**Calculation of maximum atomic spin moment and density of states near the Fermi level for crystals of space group P3m1**

The maximum atomic spin moment and density of states near the Fermi level of 12 crystals of space group P3m1 were obtained from PBE calculations performed with VASP and are collected in the table. All structures had been relaxed previously, using PBEsol.

| crystal | max. spin moment of an atom (μB) | DOS within 0.2 eV of the Fermi level (states/eV per atom) |
|---|---|---|
| MgZnCuO3 | 0.287 | 0.52 |
| ZrCr3CN3 | 0.400 | 0.63 |
| AlCoRh | 0.990 | 0.88 |
| Co5CuAg2 | 1.661 | 0.80 |
| Co2NiIr | 1.722 | 1.28 |
| Co2NiPt | 1.761 | 0.87 |
| CoNiPd | 1.814 | 1.19 |
| Co5CuPt2 | 1.860 | 0.88 |
| VMnCS | 2.155 | 0.66 |
| MnCrAsP | 2.167 | 0.78 |
| CrFeAsP | 2.181 | 0.59 |
| Fe3CoAu2 | 2.707 | 1.24 |

No clear relation between the density of states near the Fermi level and the maximum atomic spin moment is apparent in this table. The largest maximum atomic spin moment in the table is found for Fe3CoAu2 (2.707 μB), and the smallest for MgZnCuO3 (0.287 μB).